### Defect formation energy, maximum shift of a host atom, outward shift of the neighbours and density of states near the Fermi level of platinum vacancies

The following table gives the defect formation energy, maximum shift of a host atom, outward shift of the neighbours and density of states near the Fermi level of 16 platinum vacancies, as calculated with PBEsol in the unnamed plane-wave code.

```
crystal      crystal structure                                                                                         defect  defect formation energy (eV)  max. shift of a host atom (Å)  mean outward shift of neighbours (Å)  DOS within 0.4 eV of the Fermi level (states/eV per atom)
PdPt7Si7Ge                  Pm                                                     Pt vacancy (site 1 of 7), cell of 31 atoms                           2.1                           0.36                                -0.112                                                       0.26
PdPtGe                      Pm                                                     Pt vacancy (site 2 of 3), cell of 26 atoms                           0.9                           0.22                                -0.101                                                       0.25
YGa3Pt                   I-4m2                                                                   Pt vacancy, cell of 24 atoms                           1.9                           0.22                                -0.222                                                       0.40
Pt4Si3Ge                    Pm                                                     Pt vacancy (site 1 of 4), cell of 31 atoms                           1.8                           0.21                                -0.104                                                       0.27
Ni2Pt2Si3Ge                 Pm                                                     Pt vacancy (site 2 of 2), cell of 31 atoms                           2.0                           0.21                                -0.067                                                       0.28
Ni5Pt2IrSi8                 Pm                               Pt vacancy (next to 1 Ir, 2 Ni, 1 Pt and 6 Si), cell of 31 atoms                           2.3                           0.20                                -0.074                                                       0.28
Ti2VPt                 Heusler                                                                   Pt vacancy, cell of 31 atoms                           4.7                           0.15                                -0.148                                                       1.03
PtSn4                     Ccce                                                                   Pt vacancy, cell of 29 atoms                           0.5                           0.12                                -0.092                                                       0.40
Pt6RhIr                  P-6m2                                                     Pt vacancy (site 1 of 2), cell of 23 atoms                           1.0                           0.12                                -0.060                                                       1.58
Pt2W                      Immm                                                                   Pt vacancy, cell of 26 atoms                           2.7                           0.11                                -0.036                                                       0.54
La3Pt3Bi4                I-43d                                                                   Pt vacancy, cell of 39 atoms                           1.1                           0.10                                -0.061                                                       0.77
Fe12PdPt3               I4/mmm                                                     Pt vacancy (site 1 of 2), cell of 31 atoms                           2.9                           0.08                                -0.065                                                       1.17
Ni2Pt                     Immm                                                                   Pt vacancy, cell of 26 atoms                           2.0                           0.08                                -0.062                                                       1.44
Pt5Rh3                  I4/mmm  Pt vacancy (next to 8 Pt and 4 Rh), −0.5% biaxial strain in the (001) plane, cell of 31 atoms                           1.1                           0.07                                -0.060                                                       1.52
NbPt8                   I4/mmm                                          Pt vacancy (next to 1 Nb and 11 Pt), cell of 26 atoms                           1.7                           0.07                                -0.044                                                       0.78
Cu4Pt                     Immm                                                                   Pt vacancy, cell of 34 atoms                           1.2                           0.07                                -0.054                                                       0.37
```

Among the crystals in the table, 4 contain germanium. Their mean maximum shift of a host atom was 0.25 Å, while that of the others was 0.12 Å. Crystals with a larger maximum shift of a host atom generally had a smaller outward shift of the neighbours. A comparison of the Pt vacancy in Pt6RhIr and the Pt vacancy in Fe12PdPt3 gave a contrary result: the Pt vacancy in Pt6RhIr had a larger maximum shift of a host atom (0.12 Å, against 0.08 Å for the Pt vacancy in Fe12PdPt3), but its outward shift of the neighbours was larger (-0.060 Å, against -0.065 Å). Only neutral defects were considered, and the pure elements served as the reservoir for exchanged atoms.